Below are calculated values of the maximum atomic spin moment and formation energy for 17 crystals that contain strontium, obtained with PBE in VASP 6.6.1. Some of these crystals exist only on paper, and calculations like these do not show which of them can be made.

| crystal | structure | max. spin moment of an atom (μB) | formation energy (eV/atom) |
|---|---|---|---|
| SrFe2Si9 | C2/c | 0.0 | -0.18 |
| BaSrRu2O6 | I-42m | 1.3 | -1.76 |
| Sr2MnReSb4 | I-4m2 | 3.2 | -0.32 |
| SrTl4Co | Cmcm | 1.0 | 0.01 |
| SrEu3O4 | Pm-3m | 6.6 | -2.79 |
| Sr3MnP3 | Cmce | 2.9 | -0.93 |
| SrMgNi | Pnma | 0.0 | -0.06 |
| Sr3Ni6Sb4P2 | Immm | 0.0 | -0.62 |
| Sr2InFeSi2 | Pnma | 0.8 | -0.24 |
| SrMnPt | Pmc2_1 | 4.0 | -0.37 |
| SrCo9Pb2 | P4/mbm | 1.6 | 0.23 |
| SrNiAs | P2_13 | 0.0 | -0.75 |
| SrCr2Ga3 | Cmcm | 0.8 | -0.04 |
| SrCdNi | Pnma | 0.0 | -0.13 |
| Sr3VP3 | Cmce | 0.8 | -0.94 |
| SrAl9Co2 | P6/mmm | 0.0 | -0.41 |
| Sr2Co2Ge | Fdd2 | 0.8 | -0.01 |

We see no clear connection between the formation energy and the maximum atomic spin moment among these crystals. Of all the crystals listed, SrCo9Pb2 has the highest formation energy (0.23 eV/atom) and SrEu3O4 the lowest (-2.79 eV/atom). The mean formation energy is -0.04 eV/atom among the 4 crystals that contain cobalt and -0.70 eV/atom among those that do not.